Films that contain oxygen: mean nearest-neighbour distance and work function

The table below lists the calculated mean nearest-neighbour distance and work function of 7 films that contain oxygen, obtained with PBE in the unnamed code.

| crystal | crystal structure | film | mean nearest-neighbour distance (Å) | work function (eV) |
|---|---|---|---|---|
| GaCoAgO3(100) | Pmn2_1 | 4.0 Å | 1.9559 | 4.244 |
| LiTiO2(100) | I4_1/amd | 10.2 Å | 1.9947 | 2.157 |
| Hf3V3S4O8(110) | – | 7 Å, S at the surface | 2.0043 | 5.972 |
| Sr2CuO3(001) | Immm | 19.0 Å | 2.1508 | 2.192 |
| MnZn2CdO4(110) | – | 9 Å, Mn at the surface | 2.1521 | 4.094 |
| Ba6Ca4Pd5O15(100) | – | 10 Å, Ca at the surface | 2.1908 | 3.342 |
| Ba4Sr8As6O3(100) | – | 7 Å, Ba at the surface | 2.7631 | 2.600 |

Within this table, mean nearest-neighbour distance and work function show no clear relation.